We calculated the formation energy, volume per atom and band gap of 11 crystals that contain chlorine with optB88-vdW, using SIESTA, and collected the results in the table. The mean atomic mass column needs no calculation of the crystal. The formula fixes it.

```
crystal	formation energy (eV/atom)	mean atomic mass (u)	volume per atom (Å³)	band gap (eV)
RbZnCl3 (P6_3/mmc)	-1.87	51	25.54	4.157
HfCl4 (P2/c)	-2.22	64	26.65	3.756
ZrPbCl6 (Pmma)	-1.56	64	27.95	0.000
ZrHfCl8 (P2)	-2.21	55	26.82	3.413
Na5Br2Cl3 (Immm)	-2.06	38	24.18	4.404
LuScCl2O2 (P4mm)	-3.33	54	16.07	3.843
MnPbCl6 (Pmma)	-1.02	59	27.02	0.000
Ca2H2BrCl (P4mm)	-1.80	33	17.92	4.096
RbNiCl3 (P6_3/mmc)	-1.57	50	24.16	0.903
FeCl2 (Pnn2)	-0.99	42	20.15	0.000
Ni2SCl2O (Pmm2)	-0.81	39	16.44	0.000
```

There is a clear tendency in the table. Crystals whose volume per atom is larger usually have a mean atomic mass that is higher. An exception is Na5Br2Cl3: its volume per atom is larger than that of LuScCl2O2 (24.18 Å³ against 16.07 Å³), yet its mean atomic mass is lower (38 u against 54 u).